# Surface energy and mean nearest-neighbour distance of films with (010) faces

This entry collects surface energy and mean nearest-neighbour distance of 10 films with (010) faces. We calculated everything with PET-MAD-S 1.6, using UPET.

```
crystal         crystal structure    film  surface energy (J/m²)  mean nearest-neighbour distance (Å)
Ca2ZnAg(010)                 Amm2   8.1 Å                   0.73                                 2.87
HfTa3(010)                   Cmmm   7.1 Å                   2.25                                 2.83
InSe(010)                    Pnnm   5.6 Å                   0.63                                 2.75
Ga(010)                      Cmce  11.5 Å                   1.03                                 2.57
TaNb3AsP3(010)                 Cm   8.4 Å                   2.65                                 2.48
Ga5SbAs4(010)                  Cm   8.3 Å                   0.63                                 2.46
Ti3SeS2(010)                   Cm   4.9 Å                   1.41                                 2.44
PtSi(010)                    Pnma   7.2 Å                   1.60                                 2.37
TiS2(010)                  Pca2_1  11.8 Å                   0.26                                 2.36
Si2GeN4(010)               P2_1/m   4.4 Å                   2.84                                 1.69
```

Si2GeN4(010) comes out with the highest surface energy, 2.84 J/m². The lowest surface energy belongs to TiS2(010), at 0.26 J/m². There is no obvious pattern linking surface energy to mean nearest-neighbour distance among these crystals.